Using GPAW at the r2SCAN level, we calculated the band gaps of 8 crystals of space group I4_1md. The values are listed below. The crystal structures had been relaxed with PBEsol before these calculations were carried out. The mean atomic mass is not a result of the calculations. It follows directly from the chemical formula.

```
crystal	mean atomic mass (u)	band gap (eV)
TiSiO4	23.32	2.086
SiGeO4	27.45	3.774
TaGe	126.79	0.000
NbAs	83.91	0.000
NbN	53.46	0.481
NbP	61.94	0.000
WP	107.41	0.000
SnSiO4	35.13	3.225
```

Crystals with a higher mean atomic mass tend to have a smaller band gap, although the trend is not perfect. SiGeO4 and TiSiO4 go against this tendency. The mean atomic mass is higher for SiGeO4 (27.45 u) than for TiSiO4 (23.32 u), whereas the band gap of SiGeO4, 3.774 eV, is larger than that of TiSiO4, 2.086 eV.